## Table of net spin moment per atom and volume per atom for crystals of space group C2/m

For 7 crystals of space group C2/m, the net spin moment per atom and volume per atom were calculated with PBE in VASP 6.6.1. The results follow.

```
crystal       net moment per atom (μB)  volume per atom (Å³)
La4FeSb9                          0.00                 29.19
MnPbS2                            0.00                 21.69
Mg4Cr2Ag3                         0.00                 19.23
Y6Ga15In2Co5                      0.03                 17.95
Fe3Ni2AgPt6                       1.12                 14.31
TiNbV2O8                          0.25                 10.78
Ti3VO8                            0.08                 10.52
```

Where the net spin moment per atom is larger, the volume per atom is mostly smaller. The trend does not hold for Fe3Ni2AgPt6 against Ti3VO8. Although Fe3Ni2AgPt6 has a larger net spin moment per atom, 1.12 μB compared with 0.08 μB, its volume per atom of 14.31 Å³ is larger than the 10.52 Å³ of Ti3VO8.

It should be kept in mind that such calculations do not establish whether these crystals can all be made. Some exist only on paper.